VASP 6.6.1 calculations with PBE+D3(BJ) supplied the mean nearest-neighbour distances of the 19 crystals of space group P-6m2 tabulated below. Unlike the other columns, the mean atomic mass requires no calculation beyond the formula.

```
crystal    mean nearest-neighbour distance (Å)  mean atomic mass (u)
AlGa3B2N6                                1.743                 28.48
AlP2N3                                   1.805                 21.83
Ga3AlN4                                  1.836                 36.52
AlB2P3                                   2.005                 23.59
CaPbH4                                   2.312                 41.88
Al2SeS                                   2.382                 41.25
VSeS                                     2.409                 53.99
WPF                                      2.413                 77.94
PtMoS4                                   2.419                 69.88
TaWS4                                    2.436                 82.17
Mo3SnS8                                  2.447                 55.25
ReAsF                                    2.485                 93.38
MoSnSe2S2                                2.568                 72.79
ReWTe2S2                                 2.569                114.89
TiMoTe2S2                                2.579                 77.19
HfWTe2S2                                 2.640                113.61
TiWTe2Se2                                2.650                107.47
AlAuTe2                                  2.682                119.79
BiSbTe4                                  3.114                140.19
```

A larger mean nearest-neighbour distance goes, on the whole, with a higher mean atomic mass. Against the trend, Mo3SnS8 combines a larger mean nearest-neighbour distance than WPF (2.447 Å versus 2.413 Å) with a lower mean atomic mass (55.25 u versus 77.94 u).